Here I report calculated maximum zone-centre phonon frequency without LO shift, transverse speed of sound, elastic constant C44 and elastic constant C11 for 13 crystals of space group R3m. All values come from EAM calculations carried out in LAMMPS.

| crystal | max. phonon at Γ, no LO shift (cm⁻¹) | transverse speed of sound (km/s) | C44 (GPa) | C11 (GPa) |
|---|---|---|---|---|
| Ta3WMo3 | 227.92 | 2.61 | 93.9 | 372.56 |
| CoNi2Pd | 294.78 | 2.49 | 53.6 | 259.57 |
| FeNi2Cu | 299.36 | 2.63 | 50.8 | 263.80 |
| Co2NiPd2 | 288.84 | 2.37 | 50.1 | 266.14 |
| FeCo2Pd2 | 282.27 | 2.37 | 49.9 | 273.00 |
| Fe2NiPt | 278.23 | 1.87 | 42.0 | 246.20 |
| Fe2CoNi | 293.01 | 2.32 | 40.5 | 250.05 |
| Al2Cu2Ag | 274.59 | 2.33 | 31.2 | 174.08 |
| Al2CoCu2 | 297.82 | 2.25 | 30.1 | 124.92 |
| AlCu3Pt | 268.05 | 1.71 | 25.2 | 168.34 |
| AlCoCu2 | 290.45 | 2.04 | 24.2 | 135.91 |
| Ti2Al2Cu | 276.88 | 2.55 | 23.5 | 138.69 |
| TiAl2Ag | 279.21 | 2.20 | 20.2 | 128.24 |

Of all entries, Ta3WMo3 has the highest elastic constant C44 (93.9 GPa) and TiAl2Ag the lowest (20.2 GPa). A higher elastic constant C11 mostly goes along with a higher elastic constant C44 in this set. An exception: FeCo2Pd2 has a higher elastic constant C11 than CoNi2Pd (273.00 GPa against 259.57 GPa), yet its elastic constant C44 of 49.9 GPa is lower than the 53.6 GPa of CoNi2Pd. Averaged over the 6 crystals that contain aluminium, the elastic constant C44 is 25.7 GPa. The remaining crystals average 54.4 GPa.